Listed below are 6 aluminium-doped crystals that contain tellurium together with their change in volume per atom, distance to the site's neighbours and substitution energy. These values were obtained from calculations with SevenNet-0 performed in SevenNet.

```
crystal     crystal structure                      defect  change in volume (%)  mean distance to neighbours (Å)  substitution energy (eV)
HgCdTe2                   R3m  Al-doped, cell of 28 atoms                  −1.1                             2.68                    −0.642
CdHgTeSe                 P3m1  Al-doped, cell of 36 atoms                  −0.9                             2.60                    −0.487
Sc2GeTe4                I-4m2  Al-doped, cell of 35 atoms                  −0.6                             2.88                    −0.502
LiGaTe2                 I-42d  Al-doped, cell of 40 atoms                   0.0                             2.64                    −0.395
Re3MoTe4S4                R3m  Al-doped, cell of 48 atoms                   0.3                             2.33                     0.699
Zn6TeSeS4                  R3  Al-doped, cell of 24 atoms                   1.0                             2.38                    −0.180
```

The substitution energy and the change in volume per atom tended to rise together: where the substitution energy was higher, the change in volume per atom was usually larger as well. A comparison of Al-doped CdHgTeSe and Al-doped Sc2GeTe4 gave a contrary result: Al-doped CdHgTeSe had a higher substitution energy (−0.487 eV, against −0.502 eV for Al-doped Sc2GeTe4), but its change in volume per atom was smaller (−0.9 %, against −0.6 %). The change in volume per atom was largest for Al-doped Zn6TeSeS4, at 1.0 %, and smallest for Al-doped HgCdTe2, at −1.1 %. Defect energies were computed for the neutral state, taking the pure elements as the reference for atoms added or removed.